The following table gives the calculated ionisation energy, electron affinity and minimum direct gap of 12 films that contain tin. The calculations were carried out with r2SCAN+rVV10 in VASP. Prior to these calculations, the structures had been relaxed with PBE.

\begin{tabular}{lrrrrr}
\hline
crystal & crystal structure & film & ionisation energy (eV) & electron affinity (eV) & minimum direct gap (eV) \\
\hline
GeSn(110) & zinc blende & 11.0 Å, H-capped & 4.62 & 4.00 & 0.6 \\
SnPbSeS(11-20) & R3m & 8.5 Å & 4.73 & 3.49 & 1.4 \\
SiSn(0001) & P-6m2 & 14.1 Å, H-capped & 4.58 & 4.14 & 0.4 \\
GeSnO4(010) & Cmmm & 6.6 Å & 8.08 & 6.43 & 1.7 \\
Mg2Sn(111) & antifluorite & 11.8 Å & 3.51 & 3.07 & 1.3 \\
SnO2(001) & rutile & 8.1 Å & 6.75 & 5.90 & 0.9 \\
Tl2CdSnTe4(100) & I-42m & 4.3 Å & 5.40 & 4.53 & 1.1 \\
Ge3Sn(11-20) & R3m & 6.4 Å, H-capped & 4.82 & 3.65 & 1.5 \\
SnSiO4(100) & – & 9 Å, O at the surface & 7.80 & 5.43 & 2.4 \\
Sn2H(110) & – & 9 Å, H-capped, H at the surface & 4.71 & 4.10 & 0.6 \\
BaAg2SnSe4(010) & I222 & 3.9 Å & 5.92 & 3.86 & 2.1 \\
HfSnO4(110) & C2/m & 11.3 Å & 7.59 & 4.75 & 2.9 \\
\hline
\end{tabular}

The values of the minimum direct gap extend from 0.4 eV, obtained for SiSn(0001), up to 2.9 eV, obtained for HfSnO4(110). A tendency is seen for the minimum direct gap to increase with the ionisation energy: crystals with a higher ionisation energy mostly show a larger minimum direct gap. Comparison of SnO2(001) with SnPbSeS(11-20) shows a departure from this pattern. The ionisation energy of SnO2(001) is higher (6.75 eV compared with 4.73 eV), whereas its minimum direct gap is smaller (0.9 eV compared with 1.4 eV). Averaged over the 4 crystals that contain oxygen, the minimum direct gap amounts to 2.0 eV. For the rest of the table the corresponding mean is 1.1 eV.